## Crystals with the rock-salt structure: density and lattice parameter a

Calculated density and lattice parameter a of 8 crystals with the rock-salt structure. Method PBE, program VASP.

<table>
<tr><th>crystal</th><th>density (g/cm³)</th><th>a (Å)</th></tr>
<tr><td>ScSi</td><td>2.98</td><td>5.460</td></tr>
<tr><td>SrB</td><td>3.09</td><td>5.961</td></tr>
<tr><td>SrTi</td><td>3.29</td><td>6.490</td></tr>
<tr><td>ZnAl</td><td>4.12</td><td>5.301</td></tr>
<tr><td>WSi</td><td>11.08</td><td>5.027</td></tr>
<tr><td>WSn</td><td>11.82</td><td>5.540</td></tr>
<tr><td>AuB</td><td>13.29</td><td>4.701</td></tr>
<tr><td>PtB</td><td>14.70</td><td>4.532</td></tr>
</table>

SrTi has the largest lattice parameter a (6.490 Å), and PtB has the smallest lattice parameter a (4.532 Å). On the whole, the higher the density, the smaller the lattice parameter a. SrTi and ScSi go against this. SrTi has the higher density (3.29 g/cm³ against 2.98 g/cm³) but a larger lattice parameter a (6.490 Å against 5.460 Å).